Table of work function and surface energy for films with (110) faces

Listed here are 10 films with (110) faces with their work function and surface energy, as calculated with PBEsol in Quantum ESPRESSO.

\begin{tabular}{lrrrr}
\hline
crystal & crystal structure & film & work function (eV) & surface energy (J/m²) \\
\hline
W(110) & bcc & 13.4 Å & 4.93 & 3.54 \\
TiTaSi4(110) & F222 & 4.1 Å & 4.18 & 2.20 \\
TiCu2AgW(110) & I4mm & 3.8 Å & 4.24 & 1.91 \\
LaNi2SiGe(110) & I4mm & 8.2 Å & 3.87 & 1.50 \\
Al4Ni(110) & I4/m & 4.3 Å & 4.53 & 1.32 \\
ScBi(110) & rock salt & 6.3 Å & 4.08 & 1.10 \\
LiCdAg2(110) & P4/mmm & 4.5 Å & 3.62 & 0.77 \\
In4Cu(110) & Ccce & 8.2 Å & 3.97 & 0.67 \\
FeCoO2(110) & P4/mmm & 4.2 Å & 4.17 & 0.56 \\
CsRb3(110) & Fm-3m & 8.0 Å & 2.18 & 0.09 \\
\hline
\end{tabular}

No crystal here exceeds the work function of W(110), which is 4.93 eV, and none falls below that of CsRb3(110), which is 2.18 eV. On the whole, the work function is larger where the surface energy is higher. Compare LaNi2SiGe(110) and FeCoO2(110). Although the surface energy of LaNi2SiGe(110) (1.50 J/m²) is higher than that of FeCoO2(110) (0.56 J/m²), the work function of LaNi2SiGe(110) (3.87 eV) is smaller than that of FeCoO2(110) (4.17 eV).